For 10 crystals that contain molybdenum, the formation energy and volume per atom were calculated with MS0, using VASP, and are collected in the table. The mean atomic mass is derived from the chemical formula rather than from the calculations.

| crystal | mean atomic mass (u) | formation energy (eV/atom) | volume per atom (Å³) |
|---|---|---|---|
| RuMo (CsCl type) | 98.51 | 0.34 | 14.83 |
| VMo3 (Fm-3m) | 84.70 | -0.12 | 14.97 |
| WMoO6 (P4/n) | 46.97 | -2.08 | 13.69 |
| Mo6As5P (P-62m) | 81.77 | -0.29 | 15.58 |
| TaMoN2 (P-6) | 76.23 | -0.67 | 11.08 |
| TaMo3 (Fm-3m) | 117.20 | -0.12 | 15.96 |
| TiMo3 (Fm-3m) | 83.93 | -0.11 | 15.52 |
| WMoSiC (Pmm2) | 79.97 | 0.23 | 12.81 |
| WMoSe6 (P4/n) | 94.20 | -0.08 | 30.59 |
| Mo3AsP2 (R32) | 70.79 | -0.42 | 14.83 |

Of the listed crystals, WMoSe6 has the largest volume per atom, at 30.59 Å³, and TaMoN2 the smallest, at 11.08 Å³. In general, the volume per atom is larger where the mean atomic mass is higher. Not all crystals follow this pattern. For RuMo, the mean atomic mass is 98.51 u and thus higher than the 81.77 u of Mo6As5P, while the volume per atom of RuMo (14.83 Å³) is smaller than that of Mo6As5P (15.58 Å³).